# Crystals of space group P2/m compared by lattice parameter b and volume per atom

The table lists the lattice parameter b and volume per atom of 20 crystals of space group P2/m, calculated with rev-vdW-DF2 in CP2K. The calculations do not establish that all of these crystals can be made. Some of them are purely theoretical.

| crystal | b (Å) | volume per atom (Å³) |
|---|---|---|
| HfPtTe4 | 4.0423 | 29.5 |
| HfPdTe4 | 4.0486 | 29.2 |
| InAgAu2Sn4 | 4.4952 | 25.7 |
| ZrSnSe2S2 | 3.7634 | 24.8 |
| WSnSe4 | 3.6277 | 24.7 |
| InCuAu2Sn4 | 4.4626 | 24.6 |
| HfSnSe2S2 | 3.7607 | 24.6 |
| ScTaSb2Cl2 | 3.1944 | 24.3 |
| HfSeS | 3.6826 | 23.6 |
| HfTaSe4 | 3.6015 | 23.4 |
| TaPtSe4 | 3.6649 | 22.9 |
| SrCaBrN | 3.8346 | 22.8 |
| ZrHf3S8 | 3.6140 | 21.6 |
| ScTaP2Cl2 | 3.2936 | 21.0 |
| TiPtSe2S2 | 3.5622 | 20.8 |
| Al3InAs4 | 3.8349 | 20.3 |
| TiPtS4 | 3.4926 | 18.9 |
| ZrHfCN | 3.2611 | 12.3 |
| Cd4SiGeO8 | 3.0123 | 11.6 |
| ZrTi2NbN4 | 3.0886 | 10.5 |

A larger volume per atom tends to go with a larger lattice parameter b. ScTaSb2Cl2 and Al3InAs4 go against this tendency: ScTaSb2Cl2 has the larger volume per atom (24.3 Å³ against 20.3 Å³), yet its lattice parameter b is smaller (3.1944 Å against 3.8349 Å). We split the table: the 3 crystals that contain nitrogen average 15.2 Å³ in volume per atom, the others 23.0 Å³.